### On the Poisson's ratio and Debye temperature of crystals that contain lithium

For 18 crystals that contain lithium, Poisson's ratio and Debye temperature were calculated with PET-OMat-S in UPET and are tabulated below. The mean atomic mass is not a calculated result but follows from the formula.

| crystal | structure | Poisson's ratio | elastic Debye temperature (K) | mean atomic mass (u) |
|---|---|---|---|---|
| Li5ZrP3 | C2/c | 0.2316 | 462.9 | 24.32 |
| LiAu2H6 | P321 | 0.2789 | 281.1 | 45.21 |
| Li2ZrMoO6 | R3 | 0.2530 | 548.4 | 29.70 |
| LiMgBi | half-Heusler | 0.2816 | 200.6 | 80.08 |
| LiAlAg2 | Heusler | 0.2914 | 303.7 | 62.42 |
| Na4Li8Hg3Pb | Pm-3m | 0.3169 | 161.1 | 59.78 |
| Li4MgBi3 | I4/mmm | 0.2924 | 190.2 | 84.88 |
| LiIn2AgS4 | I-4 | 0.3256 | 235.5 | 59.09 |
| LiInSe2 | I-42d | 0.3103 | 196.1 | 69.93 |
| Li2NbVO6 | R3 | 0.3252 | 474.1 | 25.37 |
| Li2NbSbO6 | R-3 | 0.2308 | 641.5 | 32.45 |
| LiGaSi | half-Heusler | 0.1993 | 475.9 | 34.92 |
| LiCuHgI4 | P222 | 0.2977 | 114.0 | 111.24 |
| Li6SeC | P-6m2 | 0.2851 | 412.8 | 16.58 |
| Li6Sb2Se3S3 | P1 | 0.1723 | 265.4 | 44.16 |
| Li2Mg | Cmcm | 0.3201 | 341.6 | 12.73 |
| Li2AlGaSe4 | Pc | 0.2803 | 258.6 | 53.31 |
| LiInPtPb | F-43m | 0.4199 | 122.4 | 131.01 |

A higher mean atomic mass mostly goes with a lower Debye temperature. Compared with Li2Mg, Li2NbSbO6 has a higher mean atomic mass (32.45 u, 12.73 u) and still a higher Debye temperature (641.5 K, 341.6 K). Crystals that contain oxygen (3 in all) average 554.7 K in Debye temperature, against 268.1 K for the remaining ones.